For 16 crystals of space group P-43m that contain arsenic, density and volume per atom were calculated with PBE, using CP2K. The table gives the results. No calculation went into the mean atomic mass. It is taken from the formula.

| crystal | mean atomic mass (u) | density (g/cm³) | volume per atom (Å³) |
|---|---|---|---|
| In4As3N | 87 | 5.58 | 25.956 |
| In4SbAs3 | 101 | 5.29 | 31.620 |
| GaIn3As4 | 89 | 5.23 | 28.344 |
| Ga4Sb3As | 90 | 5.20 | 28.693 |
| Mg3Pd3As4 | 69 | 5.19 | 22.142 |
| In4As3P | 89 | 5.10 | 29.084 |
| Ga3InAs4 | 78 | 5.09 | 25.424 |
| Ga4SbAs3 | 78 | 5.07 | 25.589 |
| B4As3N | 35 | 5.00 | 11.718 |
| AlIn3As4 | 84 | 4.95 | 28.127 |
| Ga4As3P | 67 | 4.78 | 23.205 |
| Mg3Ni3As4 | 55 | 4.76 | 19.159 |
| Ga3AlAs4 | 67 | 4.65 | 23.908 |
| B4AsN3 | 20 | 4.24 | 7.838 |
| Al3InAs4 | 62 | 4.13 | 24.915 |
| Al4SbAs3 | 57 | 3.74 | 25.192 |

The density ranges from 3.74 g/cm³ for Al4SbAs3 to 5.58 g/cm³ for In4As3N. The table shows a tendency: a higher density goes mostly with a higher mean atomic mass.

B4As3N and Ga3AlAs4 go against this. B4As3N has the higher density (5.00 g/cm³ against 4.65 g/cm³), yet its mean atomic mass is lower: 35 u against 67 u. Ga3AlAs4 is less dense than B4As3N even though its atoms are heavier. They take up more room: 23.908 Å³ per atom against 11.718 Å³. Density is mean atomic mass over volume per atom, so this accounts for the difference. Compared with measurement, PBE mostly gives slightly larger volumes and thus slightly lower densities.